Below are 6 films with (0001) faces that contain silicon with their work function and density of states near the Fermi level, each calculated with revPBE using GPAW. All calculations use structures relaxed earlier with PBEsol.

```
crystal       crystal structure                    film  work function (eV)  DOS within 0.2 eV of the Fermi level (states/eV per atom)
NiSi2(0001)           CdI2 type                  15.9 Å               5.287                                                        0.4
VWSi4(0001)                   –   8 Å, W at the surface               4.258                                                        0.5
VSi2(0001)                    –   8 Å, V at the surface               3.983                                                        0.6
NbSi2(0001)              P6_422                   8.8 Å               3.857                                                        0.8
TaVSi4(0001)                  –  8 Å, Ta at the surface               3.725                                                        0.7
NbVSi4(0001)                  –  8 Å, Nb at the surface               3.554                                                        0.7
```

Work function and density of states near the Fermi level mostly move in opposite directions here. Compare NbSi2(0001) and NbVSi4(0001): the work function is 3.857 eV against 3.554 eV, the density of states near the Fermi level 0.8 states/eV per atom against 0.7 states/eV per atom, so NbSi2(0001) combines a larger work function with a density of states near the Fermi level that is higher. NiSi2(0001) has the largest work function in the table (5.287 eV), and NbVSi4(0001) has the smallest (3.554 eV).